Below we give the maximum zone-centre phonon frequency without LO shift and elastic constant C44 for 16 crystals that contain niobium, as calculated with PET-OMat-S in UPET 0.3.1. We obtain the mean atomic mass from the chemical formula, not from the calculations.

| crystal | structure | mean atomic mass (u) | max. phonon at Γ, no LO shift (cm⁻¹) | C44 (GPa) |
|---|---|---|---|---|
| Ta2Nb3 | R-3m | 128.12 | 184.84 | 29.93 |
| NbZn3 | Cu3Au type | 72.26 | 234.37 | 89.84 |
| Nb3W | P4/mmm | 115.64 | 236.42 | 9.85 |
| Nb3AlCu2 | P4/mmm | 72.13 | 310.75 | 92.94 |
| TaNb2 | cubic Laves | 122.25 | 356.80 | 42.02 |
| Nb2Al3Pt | P6_3/mmc | 76.97 | 516.34 | 93.90 |
| NbN | WC type | 53.46 | 530.22 | 197.30 |
| NbCoNiSi2 | I-4m2 | 53.34 | 530.23 | 90.55 |
| NbMo5N6 | P-3m1 | 54.72 | 555.20 | 265.95 |
| TiNbPC | R3m | 45.94 | 569.88 | 131.86 |
| ZrNbO4 | P-4m2 | 41.35 | 604.83 | 30.96 |
| Hf5NbCN5 | P3m1 | 88.95 | 614.96 | 175.36 |
| Ti2NbCN2 | P3m1 | 38.11 | 628.29 | 164.80 |
| Ta4NbC5 | R-3m | 87.68 | 638.26 | 212.10 |
| HfNbN2 | P-6 | 74.85 | 661.21 | 150.12 |
| Ta2NbN3 | P-62c | 82.80 | 663.68 | 188.96 |

The maximum zone-centre phonon frequency without LO shift and the elastic constant C44 follow a common trend: where the maximum zone-centre phonon frequency without LO shift is higher, the elastic constant C44 is usually higher too. The trend does not hold for HfNbN2 and NbMo5N6. Although the maximum zone-centre phonon frequency without LO shift of HfNbN2 is higher (661.21 cm⁻¹ against 555.20 cm⁻¹), its elastic constant C44 is lower (150.12 GPa against 265.95 GPa). The 6 crystals that contain nitrogen have a mean elastic constant C44 of 190.42 GPa, and the remaining ones a mean elastic constant C44 of 82.39 GPa.

Such calculations cannot tell whether each crystal is accessible in practice. Some of the structures exist only on paper.